### Calculated outward shift of the neighbours and maximum shift of a host atom of point defects in crystals that contain arsenic

Using VASP with r2SCAN, I calculated the outward shift of the neighbours and maximum shift of a host atom of 20 point defects in crystals that contain arsenic, and these are the values.

```
crystal      crystal structure                                             defect  mean outward shift of neighbours (Å)  max. shift of a host atom (Å)
Tl3AsSe3                   R3m                       Se vacancy, cell of 27 atoms                                  -0.6                           0.68
Ga5Sb2As3                  R3m         As vacancy (site 3 of 3), cell of 29 atoms                                  -0.6                           2.42
Si3As4                   P-43m                       As vacancy, cell of 27 atoms                                  -0.5                           1.60
Al7As6P                    R3m         As vacancy (site 6 of 6), cell of 41 atoms                                  -0.3                           0.42
In5As4P                    R3m         In vacancy (site 1 of 5), cell of 29 atoms                                  -0.3                           0.32
Ga5SbAs4                    Cm         As vacancy (site 4 of 4), cell of 29 atoms                                  -0.2                           0.92
NaZnAs                  P4/nmm                       As vacancy, cell of 23 atoms                                  -0.2                           0.17
Ga3AlAs4                  P3m1         As vacancy (site 1 of 4), cell of 31 atoms                                  -0.2                           0.51
In4Sb2AsP                   Pm  As-on-Sb antisite (site 2 of 2), cell of 32 atoms                                  -0.1                           0.15
AlGaAsN                   P3m1                        N vacancy, cell of 35 atoms                                  -0.1                           0.80
Ca2Mg4Bi3As               P3m1  Mg-on-Ca antisite (6-fold site), cell of 30 atoms                                  -0.1                           0.09
Ga2BAs3                   P3m1                        B vacancy, cell of 23 atoms                                  -0.1                           0.60
Nb2AsP                      Cm         Nb vacancy (site 4 of 4), cell of 23 atoms                                   0.0                           0.11
AlIn5As6                    Cm  Al-on-As antisite (site 1 of 6), cell of 24 atoms                                   0.0                           0.08
AlGa3In2As6                 Cm  Al-on-As antisite (site 6 of 6), cell of 24 atoms                                   0.1                           0.11
Sc2AsPO8                 I-4m2         Sc vacancy (site 1 of 2), cell of 35 atoms                                   0.1                           0.12
Ga5InAs6                  P3m1  In-on-Ga antisite (site 3 of 5), cell of 36 atoms                                   0.1                           0.14
GaInAs2                    R3m                In-on-Ga antisite, cell of 28 atoms                                   0.1                           0.14
LaOs4As12                 Im-3                As-on-Os antisite, cell of 34 atoms                                   0.1                           0.16
In3AsPN                   P3m1                  P-on-N antisite, cell of 24 atoms                                   0.2                           0.28
```

Of all entries, the As vacancy in Ga5Sb2As3 shows the largest maximum shift of a host atom, at 2.42 Å, while the smallest maximum shift of a host atom belongs to the Al-on-As antisite in AlIn5As6, at 0.08 Å. Most crystals with a larger maximum shift of a host atom have a smaller outward shift of the neighbours. The P-on-N antisite in In3AsPN and the Mg-on-Ca antisite in Ca2Mg4Bi3As go against this. The P-on-N antisite in In3AsPN has the larger maximum shift of a host atom of the two (0.28 Å against 0.09 Å), but its outward shift of the neighbours of 0.2 Å is larger than the -0.1 Å of the Mg-on-Ca antisite in Ca2Mg4Bi3As. I also see the tendency broken for the N vacancy in AlGaAsN against the In vacancy in In5As4P. With 0.80 Å, the N vacancy in AlGaAsN has a larger maximum shift of a host atom than the In vacancy in In5As4P (0.32 Å), while its outward shift of the neighbours (-0.1 Å) is larger than that of the In vacancy in In5As4P (-0.3 Å). The 3 crystals that contain antimony have a mean maximum shift of a host atom of 1.16 Å, the others one of 0.37 Å.